# Results for crystals that contain silicon: transverse speed of sound, elastic constant C44 and minimum optical phonon frequency

The following table gives calculated values of the transverse speed of sound, elastic constant C44 and minimum optical phonon frequency for 9 crystals that contain silicon. All calculations were carried out with PET-MAD-S 1.6 in UPET 0.3.1.

```
crystal            transverse speed of sound (km/s)  C44 (GPa)  min. optical phonon at Γ (cm⁻¹)
Si5Ge5Sn2C2 (R3m)                             3.228      45.28                               39
Si6Ge7Sn (R3m)                                3.175      37.88                               36
Si2CN (R-3m)                                  6.121     117.23                              117
SrCuAgSi (R3m)                                2.314      22.22                               95
Si5SnC6 (P3m1)                                6.103     125.65                               92
Ti4AlSiN2 (P-6m2)                             5.077     146.60                              117
Pd6SiGe2 (P-6)                                1.892      65.82                               47
CdSiAs2 (I-42d)                               2.600      45.91                               55
ZnSiBi2 (R3m)                                 1.696      19.11                               36
```

Averaged over the 3 crystals that contain germanium, the minimum optical phonon frequency came to 41 cm⁻¹, against 85 cm⁻¹ for the remaining crystals. Where the minimum optical phonon frequency was higher, the elastic constant C44 was mostly higher too. This did not hold for SrCuAgSi and Pd6SiGe2. The minimum optical phonon frequency of SrCuAgSi was higher (95 cm⁻¹ against 47 cm⁻¹), while its elastic constant C44 was lower (22.22 GPa against 65.82 GPa).